For 10 crystals of space group P-3m1 I calculated density of states near the Fermi level and density with PBEsol. The runs were done in Quantum ESPRESSO, and the results are in the table.

| crystal | DOS within 0.2 eV of the Fermi level (states/eV per atom) | density (g/cm³) |
|---|---|---|
| RhRu | 0.99 | 12.6 |
| CoNiSe2 | 0.84 | 8.0 |
| Ti3AsO2 | 0.80 | 6.0 |
| Ti3NO2 | 0.52 | 5.5 |
| LaAl2Ge2 | 0.37 | 5.1 |
| AlAuTe2 | 0.36 | 8.3 |
| AlAuSe2 | 0.33 | 8.1 |
| Hf2NbCN2 | 0.31 | 11.9 |
| Al3Pd2 | 0.23 | 6.2 |
| Sc2ZrN3 | 0.17 | 5.4 |

I see no consistent connection between density and density of states near the Fermi level in these data. The density of Ti3NO2 (5.5 g/cm³) is close to that of Sc2ZrN3 (5.4 g/cm³). Their density of states near the Fermi level values, 0.52 states/eV per atom and 0.17 states/eV per atom, are not.